## Crystals of three elements and their calculated band gap and effective hole mass

The following table covers 13 crystals of three elements. Their band gap and effective hole mass are not measured values but results of GLLB-SC calculations that I carried out with GPAW 26.7.0. All structures had first been relaxed using r2SCAN. The mean atomic mass in the table is not a result of the calculations but follows from the chemical formula.

```
crystal   structure  band gap (eV)  mean atomic mass (u)  hole mass (mₑ)
Rb3BrO        Pm-3m          3.570                 70.46             1.6
TaCuN2         R-3m          1.769                 68.13             0.4
MgGeAs2       I-42d          1.613                 61.69             0.2
CsCu2Cl3       Cmcm          4.628                 61.06             3.0
AgGaS2        I-42d          2.305                 60.43             0.5
Sc2TeS2        Immm          1.837                 56.33             0.3
Ta3VO10          Pm          2.834                 53.84             3.6
B3SbAs2        Imm2          1.235                 50.67             0.2
B2SbP           R3m          0.648                 43.59             0.3
Zn3MoN4        P2_1          1.126                 43.51             0.9
TiZnN2         P3m1          2.218                 35.32             0.4
B3AsP2       Cmc2_1          1.583                 28.22             0.3
Sc3AlN4       P-43m          4.647                 27.23             3.4
```

The band gap ranges from 0.648 eV for B2SbP to 4.647 eV for Sc3AlN4. Where one crystal has a larger effective hole mass than another, its band gap is in most cases larger too.

Zn3MoN4 does not fit this tendency: its effective hole mass is larger than that of Sc2TeS2 (0.9 mₑ against 0.3 mₑ), yet its band gap is smaller (1.126 eV against 1.837 eV). Of the crystals in the table, 3 contain boron. Their mean band gap is 1.155 eV, compared with 2.655 eV for the remaining ones.